## Calculated formation energy, effective hole mass and minimum direct gap of crystals that contain carbon

For 6 crystals that contain carbon, the formation energy, effective hole mass and minimum direct gap were calculated with r2SCAN in the unnamed code. The results follow.

| crystal | structure | formation energy (eV/atom) | hole mass (mₑ) | minimum direct gap (eV) |
|---|---|---|---|---|
| Li4TiCO6 | C2 | -2.34 | 2.03 | 4.7 |
| TiC2O6 | C222 | -1.61 | 1.98 | 3.2 |
| TiZnCS | R3m | -0.29 | 0.96 | 1.3 |
| Si4SnC5 | P3m1 | -0.02 | 0.60 | 2.6 |
| Ge3C5 | P-43m | 0.65 | 0.43 | 1.9 |
| HfAlCN | P3m1 | -0.49 | 0.27 | 0.4 |

Where the effective hole mass is larger, the formation energy is mostly lower. An exception is Si4SnC5. With a larger effective hole mass than HfAlCN (0.60 mₑ and 0.27 mₑ), it has the higher formation energy (-0.02 eV/atom and -0.49 eV/atom). Of all entries, Ge3C5 has the highest formation energy, at 0.65 eV/atom. Li4TiCO6 has the lowest, at -2.34 eV/atom.